What follows are 6 point defects in crystals that contain fluorine with their maximum atomic spin moment and gap between filled and empty levels. Every value comes from our own r2SCAN calculations in GPAW 26.7.0. The crystal structures were relaxed beforehand with PBE, not with the method used for these values.

\begin{tabular}{lrrrr}
\hline
crystal & crystal structure & defect & max. spin moment of an atom (μB) & gap between filled and empty levels (eV) \\
\hline
KBe2BO3F2 & R32 & K vacancy, cell of 35 atoms & 0.090 & 0.000 \\
LiF & I4/mmm & H interstitial, +0.5\% biaxial strain in the (001) plane, cell of 33 atoms & 0.260 & 3.646 \\
NaYF4 & R-3m & 25\% O & 0.510 & 1.499 \\
KNaGeF6 & F-43m & 16.7\% O & 0.549 & 1.934 \\
CsCdF3 & R-3m & 25\% Au, +3\% biaxial strain in the (111) plane & 0.641 & 1.212 \\
KNiF3 & cubic perovskite & 16.7\% O & 1.948 & 0.000 \\
\hline
\end{tabular}

The 3 crystals that contain potassium have a mean gap between filled and empty levels of 0.645 eV. The others average 2.119 eV. We see no clear connection between the gap between filled and empty levels and the maximum atomic spin moment in these crystals.